The table below lists 12 oxygen vacancies with their defect formation energy and maximum gap near the Fermi level. All of these values come from PBE calculations run in VASP.

```
crystal,crystal structure,defect,defect formation energy (eV),max. gap near the Fermi level (eV)
NaAlO2,R-3m,"O vacancy, +1.2% biaxial strain in the (0001) plane, cell of 27 atoms",6.61,2.8
YAlO3,R32,"O vacancy (next to 2 Al and 2 Y), cell of 39 atoms",6.44,2.7
LaAlO3,Imma,"O vacancy (site 1 of 2), cell of 39 atoms",6.19,2.2
Li4SiO4,P-1,"O vacancy (site 2 of 4), cell of 53 atoms",6.01,3.2
Al2SiO5,Pnnm,"O vacancy (site 1 of 4), cell of 31 atoms",5.81,4.1
Mg2ZnO3,Immm,"O vacancy (site 2 of 2), cell of 29 atoms",5.47,2.1
MgZnO2,Cm,"O vacancy (site 2 of 8), cell of 31 atoms",5.32,1.3
MgZn3O4,Pmm2,"O vacancy (next to 2 Mg and 2 Zn), cell of 31 atoms",4.66,1.7
LaAgO2,R-3m,"O vacancy, cell of 27 atoms",4.09,1.6
CaCrO4,I4_1/amd,"O vacancy, cell of 35 atoms",4.04,1.1
ZnSb2O4,P4_2/mbc,"O vacancy (next to 2 Sb and 1 Zn), cell of 27 atoms",3.43,1.1
CsAgO,I4/mmm,"O vacancy, cell of 35 atoms",2.69,1.3
```

In general, a higher defect formation energy comes with a larger maximum gap near the Fermi level in this table, with some exceptions. The O vacancy in YAlO3 and the O vacancy in Al2SiO5 go against the trend. The O vacancy in YAlO3 has the higher defect formation energy of the two (6.44 eV versus 5.81 eV), but its maximum gap near the Fermi level of 2.7 eV is smaller than the 4.1 eV we get for the O vacancy in Al2SiO5. The defect formation energy is highest for the O vacancy in NaAlO2 (6.61 eV) and lowest for the O vacancy in CsAgO (2.69 eV). The energies refer to neutral defects, where atoms are exchanged with the pure elements.